Results for crystals of space group P-3m1: density of states near the Fermi level, volume per atom and basal-plane product of resistivity and mean free path

For this table we calculated the density of states near the Fermi level, volume per atom and basal-plane product of resistivity and mean free path of 12 crystals of space group P-3m1, using PBE as implemented in VASP.

```
crystal,DOS within 0.2 eV of the Fermi level (states/eV per atom),volume per atom (Å³),basal-plane product of resistivity and mean free path (×10⁻¹⁶ Ω m²)
FeNi2Pt,1.2,12.6,5.388
Ti3CN2,0.4,9.8,7.880
Hf3CN2,0.3,12.0,8.446
HfTi2CN2,0.3,10.6,8.472
Al3Ni2Rh,0.6,12.7,8.490
TaMoC2,0.6,11.1,8.781
Zr3CN2,0.3,12.5,8.843
AgAuSn2,0.4,23.9,9.919
Ru2Ge3,0.5,16.1,10.654
Zr2TaC3,0.3,12.4,13.683
Zn2CdSb2,0.3,24.9,19.844
YGe2Pb2,0.3,29.0,22.311
```

At the upper end of the basal-plane product of resistivity and mean free path range is YGe2Pb2, with 22.311 ×10⁻¹⁶ Ω m². At the lower end is FeNi2Pt, with 5.388 ×10⁻¹⁶ Ω m². As a rule of thumb for this set, the larger the basal-plane product of resistivity and mean free path, the larger the volume per atom, with some exceptions. An example that goes the other way: the basal-plane product of resistivity and mean free path of TaMoC2 (8.781 ×10⁻¹⁶ Ω m²) is larger than that of FeNi2Pt (5.388 ×10⁻¹⁶ Ω m²), and still TaMoC2 has a smaller volume per atom, 11.1 Å³ compared with 12.6 Å³. The same happens with Zr2TaC3 and Al3Ni2Rh. Although Zr2TaC3 has a larger basal-plane product of resistivity and mean free path than Al3Ni2Rh (13.683 ×10⁻¹⁶ Ω m² versus 8.490 ×10⁻¹⁶ Ω m²), its volume per atom of 12.4 Å³ is smaller than that of Al3Ni2Rh, which is 12.7 Å³.